Crystals of space group P3m1: minimum direct gaps

For 9 crystals of space group P3m1 we calculated the minimum direct gaps with PBE, using FLEUR MaX-R8.1. The results are collected in the table below. The crystal structures used in these calculations had previously been relaxed with PBEsol. Unlike the other columns, the mean atomic mass is obtained from the formula rather than from the calculations.

```
crystal      mean atomic mass (u)  minimum direct gap (eV)
LiCuIBr                     69.32                    1.833
Sc2GaN3                     33.61                    2.453
Mg2Zn3Cd3O8                 44.37                    0.394
MgHgSe2                     95.71                    0.332
Mg2SeS                      39.91                    2.886
Ga2InAsP2                   65.19                    0.728
MgCdSe2                     73.66                    1.418
MgZnSe2                     61.91                    1.694
MgGeN2                      31.24                    0.271
```

No clear relationship between the minimum direct gap and the mean atomic mass is apparent in this table. The minimum direct gap diminishes with each step down the group in the series MgZnSe2 1.694 eV, MgCdSe2 1.418 eV, MgHgSe2 0.332 eV, in which all other elements are kept the same.